We consider 17 crystals that contain copper. Their mean nearest-neighbour distance, formation energy and density were calculated at the rSCAN level with GPAW and are listed in the table. The column for the mean atomic mass is derived from the formula rather than from the calculations. Whether each of these crystals can actually be made is not shown by such calculations. Some of them are known only on paper.

| crystal | structure | mean nearest-neighbour distance (Å) | formation energy (eV/atom) | mean atomic mass (u) | density (g/cm³) |
|---|---|---|---|---|---|
| CuSn2 | fluorite | 2.78 | 0.106 | 100 | 7.52 |
| Ba2Cu2AsP | P-6m2 | 2.77 | −0.856 | 85 | 5.75 |
| Li2CuHgSb2 | P3m1 | 2.73 | −0.319 | 87 | 6.89 |
| TlCuTe2 | P-4m2 | 2.66 | −0.180 | 131 | 6.93 |
| LiCuSb | P6_3mc | 2.64 | −0.300 | 64 | 5.89 |
| Ca2Cu2AsP | P-6m2 | 2.60 | −0.950 | 52 | 4.53 |
| CuSi | CsCl type | 2.59 | 0.430 | 46 | 5.72 |
| Cu2Ru | CdI2 type | 2.55 | 0.202 | 76 | 10.17 |
| Cd2Cu2AsP | P-6m2 | 2.54 | 0.029 | 76 | 7.16 |
| TaCu2 | P6/mmm | 2.50 | 0.041 | 103 | 12.60 |
| Cu2W | P6/mmm | 2.46 | 0.409 | 104 | 13.35 |
| ScCuTeS | Pmm2 | 2.46 | −1.110 | 67 | 5.14 |
| AlCuRu | half-Heusler | 2.44 | 0.194 | 64 | 7.14 |
| GaCuS2 | I-42d | 2.30 | −0.732 | 49 | 4.37 |
| CuBSeS | I2_12_12_1 | 2.07 | −0.313 | 46 | 4.99 |
| AlInCu2O4 | P-3m1 | 1.90 | −1.690 | 42 | 5.88 |
| ScGaCu2O4 | P-3m1 | 1.90 | −2.029 | 38 | 5.37 |

Among these crystals, Cu2W has the highest density, 13.35 g/cm³, and GaCuS2 the lowest, 4.37 g/cm³. As a rule, though not without exceptions, the crystals with the higher densities also show the higher mean atomic masses. Compared with Ba2Cu2AsP, AlCuRu has a higher density (7.14 g/cm³ versus 5.75 g/cm³) but a mean atomic mass that is lower (64 u versus 85 u), contrary to the general tendency. The density of Ba2Cu2AsP is below that of AlCuRu even though the atoms of Ba2Cu2AsP are heavier on average. This is explained by the volume per atom of 24.419 Å³ for Ba2Cu2AsP, compared with 14.861 Å³ for AlCuRu, since the density is the mean atomic mass over the volume per atom. The same kind of deviation appears for Cu2Ru relative to TlCuTe2, since Cu2Ru combines a higher density (10.17 g/cm³, compared with 6.93 g/cm³) with a lower mean atomic mass (76 u, compared with 131 u). That TlCuTe2 is less dense than Cu2Ru with heavier atoms is a consequence of the room its atoms take up. With volumes per atom of 31.356 Å³ and 12.413 Å³, respectively, the ratio of mass to volume per atom, which is the density, comes out lower for TlCuTe2.